**Results for sheets that contain iodine: effective electron mass and band gap**

Below are the calculated effective electron mass and band gap of 9 sheets that contain iodine. The calculations used PBE+D3(BJ) as implemented in VASP 6.6.1.

| crystal | form | electron mass (mₑ) | band gap (eV) |
|---|---|---|---|
| SrIBr | single layer | 0.7 | 4.427 |
| BiTeI | 2 layers | 0.3 | 1.225 |
| BaIBr | single layer | 0.9 | 4.446 |
| SbI3 | single layer | 0.4 | 2.183 |
| CuI | 3 layers | 0.3 | 1.738 |
| Zn2PI | 4 layers | 0.2 | 0.932 |
| CdI2 | single layer | 0.5 | 2.427 |
| PbIBr | single layer | 0.3 | 2.759 |
| BiI3 | single layer | 0.4 | 2.563 |

Among these crystals, BaIBr has the largest effective electron mass, 0.9 mₑ, and Zn2PI has the smallest, 0.2 mₑ. In most pairs of crystals, the one with the larger effective electron mass also has the larger band gap. The comparison of SbI3 with PbIBr runs against the tendency: the effective electron mass of SbI3 is larger (0.4 mₑ against 0.3 mₑ), whereas its band gap is smaller (2.183 eV against 2.759 eV). The mean effective electron mass is 0.6 mₑ for the 3 crystals that contain bromine and 0.3 mₑ for all other entries.